The table lists the mean nearest-neighbour distance, effective electron mass and band gap of 12 crystals that contain gallium, all calculated with r2SCAN in VASP.

```
crystal,structure,mean nearest-neighbour distance (Å),electron mass (mₑ),band gap (eV)
Li4AlGa3O8,P1,1.853,0.440,4.360
AlGa2N3,I-4m2,1.921,0.226,2.900
Al5Ga3P4N4,P1,2.032,0.430,0.692
Sc3Al2GaN6,Pmm2,2.101,0.395,1.338
Sc2AlGa3N6,P2/m,2.123,0.258,1.096
YGa5N6,P-3m1,2.159,0.281,1.000
GaAlAs2,Pmc2_1,2.452,0.256,1.391
AlGa2As3,P6_3mc,2.453,0.080,1.215
Al3Ga3Sb2As4,Cm,2.487,0.097,1.045
YGaP2,P-4m2,2.492,0.396,0.509
GaIn3S6,R3,2.501,0.100,0.922
AlGaSe2,I4/mcm,2.575,0.314,0.320
```

On the whole, the mean nearest-neighbour distance is smaller where the band gap is larger. An exception is AlGa2As3: its band gap is larger than that of Al5Ga3P4N4 (1.215 eV against 0.692 eV), yet its mean nearest-neighbour distance is larger (2.453 Å against 2.032 Å). No crystal in the table exceeds Li4AlGa3O8 in band gap (4.360 eV), and none falls below AlGaSe2 (0.320 eV).